The following table gives the band gap, density, lattice parameter a and density of states near the Fermi level of 9 crystals with the cubic perovskite structure, as calculated in GPAW 26.7.0 with r2SCAN.

```
crystal  band gap (eV)  density (g/cm³)  a (Å)  DOS within 0.2 eV of the Fermi level (states/eV per atom)
KHgBr3           0.000             4.62  5.566                                                        0.1
SrGeSe3          0.000             5.09  5.060                                                        0.5
YTiO3            0.000             5.31  3.865                                                        0.4
CsInCl3          0.000             3.73  5.400                                                        0.2
NaHgBr3          0.000             4.50  5.548                                                        0.1
LaAgO3           0.000             7.29  4.064                                                        0.2
LaFeO3           0.000             6.78  3.903                                                        0.3
CsHgBr3          0.000             5.38  5.613                                                        0.1
RbHgBr3          0.000             5.02  5.583                                                        0.1
```

At the upper end of the lattice parameter a values is CsHgBr3, with 5.613 Å. At the lower end is YTiO3, with 3.865 Å. In most cases, a larger lattice parameter a goes together with a lower density of states near the Fermi level. Comparing SrGeSe3 with LaFeO3 shows an exception. The lattice parameter a of SrGeSe3 is larger (5.060 Å against 3.903 Å), while its density of states near the Fermi level is higher (0.5 states/eV per atom against 0.3 states/eV per atom).